Calculated ionisation energy and minimum direct gap for films that contain silicon

The ionisation energy and minimum direct gap shown for these 8 films that contain silicon come from AM05 calculations run in SIESTA. All structures come from an earlier relaxation with r2SCAN.

| crystal | crystal structure | film | ionisation energy (eV) | minimum direct gap (eV) |
|---|---|---|---|---|
| Ti2Pt2SiGe(11-20) | R3m | 10.4 Å | 3.9 | 0.2 |
| Si2Ge3Sn(010) | Imm2 | 12.1 Å, H-capped | 4.0 | 0.7 |
| Si3Sn(100) | C2/m | 9.9 Å, H-capped | 4.6 | 1.0 |
| SiGe2(101) | I4_1/amd | 3.9 Å, H-capped | 4.8 | 2.2 |
| ZnSiAsP(010) | Cc | 11.6 Å | 5.2 | 1.1 |
| Y2Si2O7(010) | P2_1/c | 16.2 Å | 6.2 | 4.4 |
| SiGeO4(001) | P2_1/c | 4.7 Å | 7.8 | 4.3 |
| SiO2(001) | C2/c | 3.4 Å | 8.4 | 5.0 |

In most cases, a crystal with a higher ionisation energy also has a larger minimum direct gap. Compared with SiGe2(101), ZnSiAsP(010) has the higher ionisation energy (5.2 eV against 4.8 eV) and still the smaller minimum direct gap (1.1 eV against 2.2 eV).